Below are the formation energy and density of states near the Fermi level of 15 crystals that contain palladium. They were calculated with Quantum ESPRESSO, using PBE. Unlike the other columns, the mean atomic mass was obtained from the formula alone.

| crystal | structure | formation energy (eV/atom) | mean atomic mass (u) | DOS within 0.2 eV of the Fermi level (states/eV per atom) |
|---|---|---|---|---|
| K2PdF4 | I4/mmm | -2.1184 | 37.2 | 0.253 |
| Ni3PdSi2 | P-3m1 | -0.4814 | 56.4 | 0.559 |
| PdSi | P4/nmm | -0.4875 | 67.3 | 0.252 |
| Cd2Ni3Pd3N2 | P4mm | 0.0360 | 74.8 | 0.611 |
| Cr6PdIr | P-6m2 | 0.1547 | 76.3 | 1.438 |
| Cu5PdSn2 | Pmm2 | -0.0924 | 82.7 | 0.308 |
| ScPdRu | Imma | -0.4585 | 84.1 | 0.768 |
| PdSe | zinc blende | -0.0957 | 92.7 | 0.937 |
| Cu2Pd5 | C2/m | -0.0561 | 94.2 | 1.266 |
| PdRh3 | Cu3Au type | 0.0980 | 103.8 | 1.971 |
| FeNiPdPt | Pmmm | -0.1550 | 104.0 | 0.815 |
| InAgAuPd3 | P3m1 | -0.3050 | 123.2 | 0.370 |
| PdBiSb | P-1 | -0.2360 | 145.7 | 0.415 |
| AuPd | CsCl type | -0.0681 | 151.7 | 0.689 |
| HgPdPb4 | I422 | -0.0675 | 189.3 | 0.415 |

As a tendency, the formation energy was higher for crystals with a higher density of states near the Fermi level. One exception was ScPdRu: its density of states near the Fermi level was higher than that of Cu5PdSn2 (0.768 states/eV per atom against 0.308 states/eV per atom), yet its formation energy was lower (-0.4585 eV/atom against -0.0924 eV/atom). At 0.1547 eV/atom, Cr6PdIr showed the highest formation energy of the table. K2PdF4 showed the lowest formation energy, at -2.1184 eV/atom. K2PdF4 and PdSi had nearly the same density of states near the Fermi level (0.253 states/eV per atom and 0.252 states/eV per atom), but their formation energy differed clearly (-2.1184 eV/atom against -0.4875 eV/atom).